The table below collects the band gaps for 14 crystals of space group Cmcm that contain oxygen, computed with PBE in FLEUR MaX-R8.1. These calculations start from structures relaxed earlier with another method, namely PBEsol. One column doesn't come from the calculations at all. The mean atomic mass follows directly from each formula.

```
crystal    band gap (eV)  mean atomic mass (u)
ScBiSeO2            1.00                 72.98
CaTi2PbO6           1.20                 43.90
CsAgO               1.47                 85.59
CsAuO               1.57                115.29
NaNbO3              1.86                 32.78
PbBiClO2            2.02                 96.73
SrCaTi2O6           2.15                 31.94
BaLuIO2             2.79                 94.24
Zr3N2O3             2.86                 43.71
BaBiIO2             2.97                101.04
Hf3N2O3             3.30                 76.44
BaBiClO2            3.32                 82.75
Al2SnO5             3.33                 31.58
MgZr2O5             4.38                 35.84
```

Sorting these crystals by band gap tells us nothing clear about their mean atomic mass. Of all the crystals here, MgZr2O5 gives the largest band gap, 4.38 eV, and ScBiSeO2 the smallest band gap, 1.00 eV. Now Hf3N2O3 and Al2SnO5 are almost equal in band gap, 3.30 eV and 3.33 eV, yet their mean atomic mass differs clearly, 76.44 u against 31.58 u.